In this example, GPAW and r2SCAN were used to calculate the band gaps for 19 crystals of space group C2, and the results are collected in the table below. For the geometry, the structures were taken as relaxed earlier with PBEsol. Unlike the other columns, the mean atomic mass comes from the formula alone, not from the calculations.

| crystal | band gap (eV) | mean atomic mass (u) |
|---|---|---|
| Si2GeO6 | 5.5 | 25.0 |
| ZrHfO4 | 5.2 | 55.6 |
| LiScAs2O7 | 4.4 | 28.5 |
| Si3SnO8 | 4.2 | 27.6 |
| ZrTiO4 | 4.1 | 33.8 |
| Ca2SiGeSn2O10 | 3.8 | 36.1 |
| SiGe2SnO8 | 3.6 | 35.0 |
| SiGeSn2O8 | 3.3 | 38.8 |
| ZrSnO4 | 3.3 | 45.7 |
| V2ZnCdO7 | 2.7 | 35.6 |
| KNa2Ti2AgO6 | 2.4 | 32.1 |
| Si2GeS6 | 2.1 | 35.7 |
| AlGa2SbAs2 | 1.0 | 73.0 |
| Ga3In2As5 | 0.6 | 81.3 |
| In2Ag2Te3S | 0.6 | 107.5 |
| Al8Cu3Rh | 0.0 | 42.5 |
| Ga3Au2Pt | 0.0 | 133.0 |
| Al3Cu2Ag | 0.0 | 52.7 |
| Cd2Ge2BiAs2P | 0.0 | 95.0 |

- One trend stands out: when the mean atomic mass is higher, the band gap is in most cases smaller.
- Not every pair follows it. Compare ZrHfO4 and KNa2Ti2AgO6: the mean atomic mass of ZrHfO4 is 55.6 u, that of KNa2Ti2AgO6 is 32.1 u, but for the band gap we find 5.2 eV for ZrHfO4 and 2.4 eV for KNa2Ti2AgO6, so the band gap of ZrHfO4 is larger.
- Of the crystals listed, 11 contain oxygen. Their mean band gap is 3.9 eV, while the others have a mean of 0.5 eV.